Computed minimum direct gap, bulk modulus and shear modulus, crystals of two elements

Calculations with optB88-vdW in VASP gave the minimum direct gap, bulk modulus and shear modulus shown below for 15 crystals of two elements.

| crystal | structure | minimum direct gap (eV) | bulk modulus (GPa) | shear modulus (GPa) |
|---|---|---|---|---|
| CO2 | Pa-3 | 6.7 | 13.20 | 6 |
| TlI | Cmcm | 2.1 | 16.80 | 7 |
| CdI2 | R-3m | 2.0 | 18.50 | 9 |
| CdBr2 | R-3m | 2.7 | 21.76 | 10 |
| InP | wurtzite | 0.4 | 60.09 | 30 |
| InP | zinc blende | 0.3 | 59.89 | 30 |
| Li2S | antifluorite | 4.3 | 41.67 | 34 |
| GaN | P-6m2 | 1.6 | 87.24 | 43 |
| SiGe | wurtzite | 0.4 | 73.52 | 56 |
| Li2O | antifluorite | 5.4 | 82.52 | 71 |
| SnO2 | rutile | 0.7 | 185.70 | 85 |
| BN | P-6m2 | 4.5 | 141.90 | 97 |
| GeO2 | rutile | 1.1 | 219.77 | 120 |
| SiC | wurtzite | 4.1 | 211.68 | 188 |
| BN | wurtzite | 8.3 | 374.79 | 385 |

The minimum direct gap does not follow the shear modulus in any clear way here.